## A survey of minimum optical phonon frequency and band gap in crystals of three elements

Listed below are 10 crystals of three elements together with their minimum optical phonon frequency and band gap, as calculated with PBE in VASP 6.6.1.

```
crystal,min. optical phonon at Γ (cm⁻¹),band gap (eV)
InCdAg2 (Pmm2),57,0.00
LiInF4 (R-3m),-157,3.82
InB3N4 (P-6m2),-545,0.24
ZnCd4O5 (I4/mmm),-154,0.00
Mg2ZnS3 (P-3m1),79,1.56
TaMo3C4 (Pm-3m),-77,0.00
RbZn4As3 (P4/mmm),14,0.00
Sr2BiH (P4/mmm),40,0.00
ZrGeO4 (Pmmm),39,0.84
MgGa2P2 (R-3m),83,0.00
```

Knowing the band gap of a crystal here tells us little about its minimum optical phonon frequency, since the two do not appear to be related in any clear way.

Where the table lists a negative frequency, the mode is in fact imaginary. Such a mode indicates that the structure is not stable in this form.